The table below lists the shear modulus and volume per atom of 18 crystals that contain lanthanum, calculated with MACE-MPA-0 in MACE.

```
crystal,structure,shear modulus (GPa),volume per atom (Å³)
LaTiAl2O6,P-3m1,55.7,11.67
La2AlRuO6,Fm-3m,60.4,11.86
NaLaTi2O6,P4/mmm,95.5,11.96
LaYCr2O6,R3,77.1,11.97
La2MnCdO6,R-3,22.3,13.34
CaLa2TiO6,P2_1/c,62.8,13.81
LaScIn2O6,P-6m2,16.9,15.09
LaFePS,P4/nmm,40.2,17.94
Li3LaMn2,P6/mmm,16.6,18.90
La2Al4Ag3Pd3,Amm2,39.2,19.67
La2TiCoS6,P4/mmm,26.4,19.79
LaTiSe2N,I2_12_12_1,23.7,20.14
Sr3LaSi8,C222,32.9,22.34
La2Te2BrCl,Pmc2_1,26.0,29.65
LaLuBiSb,R3m,29.8,32.49
LaTlSe2,R-3m,18.4,33.07
La6LuSc,Pmm2,12.9,34.48
LaTlTe2,R-3m,15.4,38.92
```

The data indicate an inverse tendency: where the volume per atom is larger, the shear modulus is mostly lower. One departure from the trend involves Sr3LaSi8 and LaScIn2O6: Sr3LaSi8 has the larger volume per atom of the two (22.34 Å³ versus 15.09 Å³) but the higher shear modulus (32.9 GPa versus 16.9 GPa). Among the crystals considered, NaLaTi2O6 has the highest shear modulus (95.5 GPa) and La6LuSc the lowest (12.9 GPa).